### Computed change in volume per atom, distance to the site's neighbours and density of states near the Fermi level across point defects in crystals that contain selenium

The table lists change in volume per atom, distance to the site's neighbours and density of states near the Fermi level for 9 point defects in crystals that contain selenium. All values were obtained from PBE+D3(BJ) calculations in VASP.

| crystal | crystal structure | defect | change in volume (%) | mean distance to neighbours (Å) | DOS within 0.4 eV of the Fermi level (states/eV per atom) |
|---|---|---|---|---|---|
| TaSnSe4 | P-3m1 | In-doped, cell of 24 atoms | 3.8 | 2.748 | 0.25 |
| NbInTe2Se2 | P2/m | 12.5% I | 2.6 | 3.049 | 0.40 |
| Sn2TeSeS2 | P3m1 | 25% As | -0.9 | 2.752 | 0.41 |
| TaMoSe2S2 | P-6m2 | Cl-doped, cell of 24 atoms | 0.5 | 2.561 | 0.29 |
| Pt2TeSe2S | Pm | Bi-doped, cell of 24 atoms | 1.1 | 2.743 | 0.29 |
| Pt2TeSeS2 | P3m1 | Cl-doped, cell of 24 atoms | 1.2 | 2.582 | 0.34 |
| ScTaTe2Se2 | P3m1 | 25% Bi | -1.2 | 3.112 | 0.52 |
| Sc2CuSeS3 | P-6m2 | As-doped, cell of 28 atoms | -1.4 | 2.776 | 0.40 |
| NbWTe2Se2 | P3m1 | I-doped, cell of 24 atoms | 0.5 | 2.812 | 0.33 |

The largest distance to the site's neighbours in the table belongs to ScTaTe2Se2 with 25% Bi (3.112 Å), the smallest to Cl-doped TaMoSe2S2 (2.561 Å). A larger distance to the site's neighbours mostly goes with a higher density of states near the Fermi level, though not in every case. Compared with Cl-doped Pt2TeSeS2, In-doped TaSnSe4 has a larger distance to the site's neighbours (2.748 Å versus 2.582 Å) and yet a lower density of states near the Fermi level (0.25 states/eV per atom versus 0.34 states/eV per atom). On average, distance to the site's neighbours is 2.683 Å for the 5 crystals that contain sulfur and 2.930 Å for the rest. In-doped TaSnSe4 and Sn2TeSeS2 with 25% As have nearly equal distances to the site's neighbours (2.748 Å and 2.752 Å) but clearly different densities of states near the Fermi level (0.25 states/eV per atom and 0.41 states/eV per atom).